Listed below are the band gap, electron affinity and ionisation energy of 11 single layers that contain nitrogen, as calculated using PBE and the GPAW code.

| crystal | band gap (eV) | electron affinity (eV) | ionisation energy (eV) |
|---|---|---|---|
| CoC2S2N2 | 0.0 | 4.8 | 4.81 |
| Sn2BrN | 0.7 | 4.7 | 5.42 |
| Ga3P2N | 0.8 | 4.1 | 4.93 |
| Ge2IN | 0.8 | 4.3 | 5.11 |
| ZrHfI2N2 | 0.9 | 4.3 | 5.13 |
| B4P3N | 1.5 | 3.8 | 5.26 |
| ZrHfBr2N2 | 1.8 | 4.5 | 6.31 |
| ZrBrN | 1.8 | 4.7 | 6.47 |
| B4PN3 | 2.8 | 2.4 | 5.24 |
| Al3BN4 | 3.0 | 2.4 | 5.35 |
| AlBN2 | 3.4 | 2.0 | 5.31 |

- Crystals with a larger electron affinity tend to have a smaller band gap.
- One departure from the trend involves ZrBrN and Ga3P2N: ZrBrN has the larger electron affinity of the two (4.7 eV versus 4.1 eV) but the larger band gap (1.8 eV versus 0.8 eV).
- For the 4 crystals that contain boron, the mean band gap amounts to 2.7 eV. The remaining crystals average 1.0 eV.
- The band gap ranges from 0.0 eV for CoC2S2N2 to 3.4 eV for AlBN2.